For 7 crystals that contain titanium, the table gives the volume per atom and density. The values come from calculations with PBE, carried out in CP2K. The mean atomic mass is not a result of the calculations. It follows directly from the formula.

```
crystal            volume per atom (Å³)  density (g/cm³)  mean atomic mass (u)
Zr2HfTiS8 (P-42m)                 20.10             4.58                    55
Hf3TiN2 (Amm2)                    14.72            11.50                   102
TiInN2 (P4/mmm)                   11.60             6.82                    48
CaTi2PbO6 (I4mm)                  13.39             5.44                    44
ZrHfTiGeO8 (I-4)                  10.80             6.64                    43
Ti5Nb (Pmm2)                      17.44             5.27                    55
TiFe2Sn (Heusler)                 13.96             8.28                    70
```

Where the volume per atom is larger, the mean atomic mass is usually higher too. Compare Zr2HfTiS8 with Hf3TiN2. The volume per atom is 20.10 Å³ for Zr2HfTiS8 and 14.72 Å³ for Hf3TiN2. The mean atomic mass, however, is 55 u for Zr2HfTiS8 and 102 u for Hf3TiN2, so it is lower for Zr2HfTiS8. The volume per atom ranges from 10.80 Å³ for ZrHfTiGeO8 to 20.10 Å³ for Zr2HfTiS8.